Density and lattice parameter c of crystals of space group Pnnm that contain arsenic from calculation

We calculated the density and lattice parameter c of 7 crystals of space group Pnnm that contain arsenic with PET-OMat-S in UPET 0.3.1, and the table collects the results.

| crystal | density (g/cm³) | c (Å) |
|---|---|---|
| NiAs2 | 6.97 | 3.592 |
| CoAs2 | 7.39 | 3.085 |
| FeAs2 | 7.44 | 2.876 |
| CoNiAs2 | 7.91 | 3.580 |
| RuAs2 | 8.08 | 3.018 |
| PtAs2 | 9.90 | 3.908 |
| OsAs2 | 10.81 | 3.029 |

The density and the lattice parameter c vary here without a clear connection.